Below are 13 crystals of space group P4/nmm with their minimum optical phonon frequency and band gap. All values come from PBEsol calculations run in GPAW.

| crystal | min. optical phonon at Γ (cm⁻¹) | band gap (eV) |
|---|---|---|
| SiSnSe | 21.3 | 0.000 |
| KCaBi | 52.2 | 0.964 |
| RbNaO | −104.1 | 0.857 |
| PtSO | −356.4 | 0.000 |
| TiCu | 183.5 | 0.000 |
| RuWN | 83.5 | 0.000 |
| SrClF | 104.2 | 5.738 |
| YCuAsP | 76.2 | 0.000 |
| WSiGe | 125.4 | 0.000 |
| CsNaSe | −84.1 | 1.343 |
| CuMo | 76.2 | 0.000 |
| RbAgO | −67.5 | 0.504 |
| RbCdSb | 37.7 | 0.000 |

The minimum optical phonon frequency is highest for TiCu and lowest for PtSO, with values of 183.5 cm⁻¹ and −356.4 cm⁻¹. We see no clear link between the band gap and the minimum optical phonon frequency among these crystals. The 3 crystals that contain oxygen have a mean minimum optical phonon frequency of −176.0 cm⁻¹, the others one of 67.6 cm⁻¹.

In this table, a negative phonon frequency marks an imaginary mode, so the structure as given is not stable.